Table of density of states near the Fermi level and density for crystals that contain scandium

Here are 15 crystals that contain scandium. For each I give the density of states near the Fermi level and density as I calculated them at the AM05 level with SIESTA 5.4.2.

```
crystal              DOS within 0.2 eV of the Fermi level (states/eV per atom)  density (g/cm³)
Sc2Tl (P6_3/mmc)                                                           1.4              7.2
Sc2In (P6_3/mmc)                                                           1.3              5.0
Sc2Al (P6_3/mmc)                                                           1.2              3.1
LiSc (P4/mmm)                                                              1.2              2.0
ScRu (CsCl type)                                                           0.9              7.6
ScAg (CsCl type)                                                           0.8              6.6
ScCu (Cmcm)                                                                0.8              5.3
ScNi2 (cubic Laves)                                                        0.7              6.9
ScAl (CsCl type)                                                           0.4              3.2
ScTiBi2O6 (Amm2)                                                           0.3              7.5
ScP2S4I (P4/mmm)                                                           0.3              3.1
NaSc2AgTe4 (P4/mmm)                                                        0.3              5.8
ScSb (rock salt)                                                           0.2              5.6
YSc4N5 (I4/mmm)                                                            0.0              4.7
YSc2N3 (I4/mmm)                                                            0.0              4.9
```

I get the highest density for ScRu (7.6 g/cm³) and the lowest density for LiSc (2.0 g/cm³). I can't find any clear relation between density of states near the Fermi level and density in this table.